## Shear modulus, Poisson's ratio, band gap and lattice parameter a in crystals with the rock-salt structure

For 7 crystals with the rock-salt structure, the shear modulus, Poisson's ratio, band gap and lattice parameter a given below were obtained from PBE+D3 calculations performed in CP2K 2026.2.

| crystal | shear modulus (GPa) | Poisson's ratio | band gap (eV) | a (Å) |
|---|---|---|---|---|
| AgI | 12.1 | 0.3561 | 0.6 | 6.1145 |
| AgBr | 9.4 | 0.3995 | 0.6 | 5.7738 |
| CdSe | 33.6 | 0.2921 | 0.0 | 5.6897 |
| AgCl | 8.6 | 0.4167 | 0.8 | 5.5445 |
| CdS | 39.3 | 0.2911 | 0.3 | 5.4610 |
| CdO | 44.1 | 0.3422 | 0.0 | 4.7715 |
| GaN | 149.9 | 0.2193 | 0.4 | 4.2595 |

Crystals with a higher shear modulus tend to have a lower Poisson's ratio. CdO and CdSe depart from this tendency. CdO has the higher shear modulus (44.1 GPa against 33.6 GPa), yet its Poisson's ratio (0.3422) is higher than that of CdSe (0.2921). For AgCl 0.4167, AgBr 0.3995, AgI 0.3561, which differ only in one element taken down a group, the Poisson's ratio falls steadily.

Band gaps calculated with PBE+D3 are usually smaller than measured ones.